The following table gives mean nearest-neighbour distance, lattice parameter c and density of states near the Fermi level for 6 crystals of space group Pmmn, as calculated by SIESTA 5.4.2 at the RPBE level. The mean atomic mass listed for each crystal follows directly from its formula.

| crystal | mean nearest-neighbour distance (Å) | c (Å) | mean atomic mass (u) | DOS within 0.2 eV of the Fermi level (states/eV per atom) |
|---|---|---|---|---|
| CuAg2Sn | 2.931 | 5.3175 | 99.50 | 0.299 |
| TiNiSi2 | 2.413 | 4.9282 | 40.68 | 0.373 |
| NiSi | 2.372 | 4.7697 | 43.39 | 0.302 |
| Ni3Mo | 2.534 | 4.4855 | 68.01 | 0.865 |
| ReB2 | 1.954 | 4.1286 | 69.28 | 0.294 |
| OsB2 | 1.954 | 4.0968 | 70.62 | 0.208 |

- The data show a general tendency for lattice parameter c to increase as mean nearest-neighbour distance increases.
- The tendency does not hold for Ni3Mo compared with TiNiSi2. Although Ni3Mo has the larger mean nearest-neighbour distance (2.534 Å, against 2.413 Å for TiNiSi2), its lattice parameter c of 4.4855 Å is smaller than the 4.9282 Å of TiNiSi2.
- Lattice parameter c: maximum 5.3175 Å for CuAg2Sn, minimum 4.0968 Å for OsB2.